## Films with (100) faces: ionisation energy and minimum direct gap

The table lists the ionisation energy and minimum direct gap of 7 films with (100) faces. All values were calculated with PBEsol in Quantum ESPRESSO 7.5.

```
crystal          crystal structure    film  ionisation energy (eV)  minimum direct gap (eV)
TiO2(100)                     Pbcn   9.1 Å                     7.8                      2.4
HfTiO4(100)                     C2   7.3 Å                     7.7                      3.2
Cd2HgF6(100)                  Immm   5.8 Å                     7.1                      2.0
Mg3Zn2HgO6(100)                 C2   9.8 Å                     5.9                      1.4
Al4GaP5(100)                   I-4  17.3 Å                     5.6                      1.1
In2SeS(100)                 Pmn2_1   6.1 Å                     5.4                      0.7
BaCdAsF(100)                P4/nmm  10.9 Å                     3.6                      0.9
```

In most cases, the crystal with the larger minimum direct gap also has the higher ionisation energy. Compare HfTiO4(100) with TiO2(100). The minimum direct gap is larger for HfTiO4(100) (3.2 eV against 2.4 eV). The ionisation energy is lower for HfTiO4(100) (7.7 eV against 7.8 eV). This runs against the tendency. Of the crystals in the table, 3 contain oxygen. For these, the ionisation energy averages 7.1 eV. For the rest, it averages 5.4 eV. The ionisation energy ranges from 3.6 eV for BaCdAsF(100) to 7.8 eV for TiO2(100).